For this exercise we took 7 crystals of two elements and calculated their minimum direct gap, density and minimum optical phonon frequency with MS2, using VASP. The results are in the table. Note for beginners: the mean atomic mass was obtained from the chemical formula alone, not from the calculations.

| crystal | structure | minimum direct gap (eV) | density (g/cm³) | mean atomic mass (u) | min. optical phonon at Γ (cm⁻¹) |
|---|---|---|---|---|---|
| Mg2Si | antifluorite | 2.4 | 2.03 | 25.56 | 262.7 |
| SiGe | R-3m | 0.9 | 3.91 | 50.36 | 86.8 |
| GaN | wurtzite | 2.1 | 6.22 | 41.87 | 125.7 |
| La2O3 | P-3m1 | 4.2 | 6.69 | 65.16 | 101.5 |
| SnO2 | rutile | 1.4 | 6.88 | 50.24 | 109.6 |
| SiO2 | rutile | 6.2 | 4.27 | 20.03 | 226.4 |
| Mg2Ge | antifluorite | 1.5 | 3.12 | 40.41 | 217.6 |

As a rule, a higher minimum optical phonon frequency went along with a lower mean atomic mass in this table. The rule was a tendency, and it had exceptions. The trend breaks for Mg2Si and SiO2. Although the minimum optical phonon frequency of Mg2Si is higher (262.7 cm⁻¹, compared with 226.4 cm⁻¹ for SiO2), the mean atomic mass of Mg2Si is higher (25.56 u, compared with 20.03 u). Of all the crystals, Mg2Si had the highest minimum optical phonon frequency (262.7 cm⁻¹), while SiGe had the lowest (86.8 cm⁻¹).